**Minimum direct gap and effective hole mass computed for crystals that contain germanium**

For 6 crystals that contain germanium we calculated the minimum direct gap and effective hole mass with optB88-vdW, using VASP 6.6.1, and the results are collected in the table below. We took structures that had already been relaxed with rev-vdW-DF2. The mean atomic mass needs no calculation, as it follows from the formula alone.

\begin{tabular}{lrrr}
\hline
crystal & mean atomic mass (u) & minimum direct gap (eV) & hole mass (mₑ) \\
\hline
GePbI2Cl2 (R-3m) & 101 & 1.360 & 1.59 \\
GePbI2Br2 (R-3m) & 116 & 1.414 & 1.30 \\
GeSnPb2S4 (Pm) & 92 & 1.083 & 0.57 \\
GeBi3SbS7 (P3m1) & 87 & 0.581 & 0.43 \\
Ge8Se7S (Cm) & 73 & 0.972 & 0.38 \\
GeBi3SbTe7 (P3m1) & 143 & 0.337 & 0.07 \\
\hline
\end{tabular}

Across the table, the minimum direct gap ranges from 0.337 eV for GeBi3SbTe7 to 1.414 eV for GePbI2Br2. The minimum direct gap tends to follow the effective hole mass, being larger for most crystals whose effective hole mass is larger. A counterexample is GePbI2Cl2, whose effective hole mass (1.59 mₑ) is larger than that of GePbI2Br2 (1.30 mₑ) but whose minimum direct gap (1.360 eV) is smaller than the value for GePbI2Br2 (1.414 eV). Taken as a group, the 3 crystals that contain lead average 1.286 eV in minimum direct gap, against 0.630 eV for all other entries.